# Oxygen interstitials: maximum gap near the Fermi level and defect formation energy

We look at the maximum gap near the Fermi level and defect formation energy of 10 oxygen interstitials. The numbers are calculated, not measured. The method is PBEsol, and the program is GPAW 26.7.0.

```
crystal    crystal structure                                                                   defect  max. gap near the Fermi level (eV)  defect formation energy (eV)
C                   I4_1/amd  O interstitial, −1% biaxial strain in the (001) plane, cell of 33 atoms                                3.69                           8.0
SiGeO4               P-42_1m                                         O interstitial, cell of 25 atoms                                2.89                           4.1
CsBr               rock salt                                         O interstitial, cell of 33 atoms                                2.71                           1.1
NaTi2BiO6               P4mm                                         O interstitial, cell of 31 atoms                                2.30                           0.7
Ge3N4                   P31c                                         O interstitial, cell of 29 atoms                                2.29                           1.1
Ta3SbO10                  Pm                                         O interstitial, cell of 29 atoms                                1.79                           1.0
AlAs                wurtzite                                         O interstitial, cell of 37 atoms                                1.40                          -1.6
MgZn2Te3                P3m1                                         O interstitial, cell of 25 atoms                                1.22                          -1.5
Al2InN3                 P3m1                                         O interstitial, cell of 37 atoms                                0.71                           0.4
InCuO2                  R-3m                                         O interstitial, cell of 29 atoms                                0.21                          -0.3
```

- The defect formation energy and the maximum gap near the Fermi level tend to go together. A higher defect formation energy mostly comes with a larger maximum gap near the Fermi level.
- Compare the O interstitial in Al2InN3 with the O interstitial in AlAs. The defect formation energy of the O interstitial in Al2InN3 is higher, 0.4 eV against -1.6 eV. But the maximum gap near the Fermi level of the O interstitial in Al2InN3 is smaller, 0.71 eV against 1.40 eV.
- The largest maximum gap near the Fermi level in the table is that of the O interstitial in C. The smallest is that of the O interstitial in InCuO2.